# Calculated mean nearest-neighbour distance and surface energy of films with (110) faces that contain molybdenum

For 14 films with (110) faces that contain molybdenum, the mean nearest-neighbour distance and surface energy were calculated with EAM, using LAMMPS 22 Jul 2025, and are collected in the table.

| crystal | crystal structure | film | mean nearest-neighbour distance (Å) | surface energy (J/m²) |
|---|---|---|---|---|
| W3Mo2(110) | I4/mmm | 8.9 Å | 2.7119 | 2.41 |
| Ta4WMo5(110) | P4/mmm | 4.5 Å | 2.7009 | 2.18 |
| TiMo6(110) | C2/m | 8.6 Å | 2.6848 | 2.29 |
| W4Mo3(110) | I4/mmm | 11.1 Å | 2.7151 | 2.41 |
| NiMo(110) | P4/nmm | 11.1 Å | 2.5541 | 1.93 |
| PdPt3Mo2(110) | Pmm2 | 9.0 Å | 2.6869 | 1.93 |
| TiNiWMo(110) | F-43m | 4.4 Å | 2.6040 | 1.91 |
| WMo(110) | P4/mmm | 4.5 Å | 2.6922 | 2.35 |
| TaMo(110) | CsCl type | 18.1 Å | 2.7699 | 2.16 |
| W2Mo(110) | Cmme | 6.4 Å | 2.6745 | 2.86 |
| Ta2CoMo(110) | Heusler | 4.5 Å | 2.6049 | 2.00 |
| TaMo2(110) | Fmmm | 3.9 Å | 2.6281 | 2.53 |
| Ta2W2Mo(110) | I4mm | 9.1 Å | 2.7330 | 2.22 |
| TaWMo(110) | Fmm2 | 6.6 Å | 2.6861 | 2.63 |

In these data, the mean nearest-neighbour distance gives no clear indication of the surface energy. For PdPt3Mo2(110) and WMo(110), the values of mean nearest-neighbour distance lie close together (2.6869 Å, 2.6922 Å), whereas those of surface energy do not (1.93 J/m², 2.35 J/m²).